## Calculated minimum direct gaps of crystals that contain caesium

Calculations with r2SCAN+D4 in VASP supply the minimum direct gaps of the 11 crystals that contain caesium gathered in the following table. The structures used here had been relaxed beforehand with PBEsol. The mean atomic mass in the table is not a result of the calculations but follows from the formula.

| crystal | minimum direct gap (eV) | mean atomic mass (u) |
|---|---|---|
| CsAuBr3 (I4/mmm) | 0.4 | 113.9 |
| CsAuI3 (I4/mmm) | 0.5 | 142.1 |
| CsAuCl3 (I4/mmm) | 0.7 | 87.2 |
| Cs2SiTe4 (P-1) | 1.5 | 114.9 |
| Cs2TeI6 (Fm-3m) | 1.8 | 128.3 |
| Cs2SiSe4 (C2/m) | 2.3 | 87.1 |
| CsInO2 (P6_3/mmc) | 2.7 | 69.9 |
| Cs2IBrO6 (Cm) | 3.5 | 56.9 |
| CsAlSiO4 (Pna2_1) | 5.4 | 36.0 |
| CsHClF (Ima2) | 5.9 | 47.1 |
| CsClO4 (P4_2/nmc) | 6.4 | 38.7 |

- Between CsAuBr3 and CsClO4 lies the full spread in minimum direct gap, from 0.4 eV to 6.4 eV.
- Where the minimum direct gap is larger, the mean atomic mass is usually lower.
- An exception appears with Cs2TeI6 and CsAuBr3. Although Cs2TeI6 has the larger minimum direct gap (1.8 eV against 0.4 eV), its mean atomic mass of 128.3 u is higher than the 113.9 u of CsAuBr3.
- The minimum direct gap shows no consistent trend across the series CsAuCl3 0.7 eV, CsAuBr3 0.4 eV, CsAuI3 0.5 eV.
- On average, the minimum direct gap is 0.5 eV for the 3 crystals that contain gold, against 3.7 eV for the rest.